## Table of computed Drude plasma energy and formation energy for crystals of the Cu3Au type

For 11 crystals of the Cu3Au type, the table reports the Drude plasma energy and formation energy. All entries come from PBE calculations that we run in Quantum ESPRESSO.

| crystal | Drude plasma energy (eV) | formation energy (eV/atom) |
|---|---|---|
| ZnPt3 | 6.3 | −0.32 |
| Li3Cu | 6.0 | 0.02 |
| CuPd3 | 6.5 | −0.06 |
| Ag3Au | 8.2 | −0.05 |
| Al3Cu | 10.5 | −0.04 |
| Pt3Sn | 2.2 | −0.35 |
| SrCa3 | 3.3 | 0.01 |
| Cu3Pt | 6.5 | −0.14 |
| TiPd3 | 2.5 | −0.64 |
| CuAu3 | 7.2 | −0.03 |
| Sr3Ca | 2.2 | 0.01 |

The 5 crystals that contain copper have a mean Drude plasma energy of 7.3 eV, and the remaining ones a mean Drude plasma energy of 4.1 eV. We find no clear trend linking the Drude plasma energy to the formation energy across these crystals.